Screening of point defects in crystals that contain nickel by distance to the site's neighbours and change in volume per atom

For this screening we calculated the distance to the site's neighbours and change in volume per atom of 13 point defects in crystals that contain nickel using MACE-MPA-0 as implemented in MACE 0.3.16, and the results are collected in the table.

```
crystal     crystal structure                                             defect  mean distance to neighbours (Å)  change in volume (%)
ZrNi2             cubic Laves                                           12.5% Ti                           2.8738                 -1.20
Ni3TeO6                    R3                         Ta-doped, cell of 40 atoms                           2.0082                 -0.35
Zr2Ni                  I4/mcm                         Hf-doped, cell of 24 atoms                           3.1626                 -0.24
Ni                        fcc                          V-doped, cell of 27 atoms                           2.4818                  0.48
CoNi2Si6                 Immm                         Mn-doped, cell of 36 atoms                           2.3502                  0.55
Ni2AgSn               Heusler                         Li-doped, cell of 32 atoms                           2.6948                  0.62
FeNi2O4                spinel                                             25% Mg                           2.0637                  0.65
Ni2PtIrSi4                 Pm                                           6.25% As                           2.5892                  0.90
CoNiCu                   P3m1                                             25% Fe                           2.5246                  1.15
Ni3Si                    R-3m  8.33% Au, +1.2% biaxial strain in the (111) plane                           2.5746                  2.78
FeNiB2                 Pmn2_1                          S-doped, cell of 32 atoms                           2.2040                  2.88
TiNiSi2                P4/mmm                                             25% Zr                           2.7168                  4.05
NiSi2                    R-3m    12.5% Sb, −2% biaxial strain in the (111) plane                           2.6690                  6.22
```

The largest change in volume per atom belongs to NiSi2 with 12.5% Sb and the smallest change in volume per atom to ZrNi2 with 12.5% Ti, with 6.22 % and -1.20 % respectively. We see no clear connection between the change in volume per atom and the distance to the site's neighbours across these crystals. The mean change in volume per atom is 2.90 % among the 5 crystals that contain silicon and 0.50 % among the rest.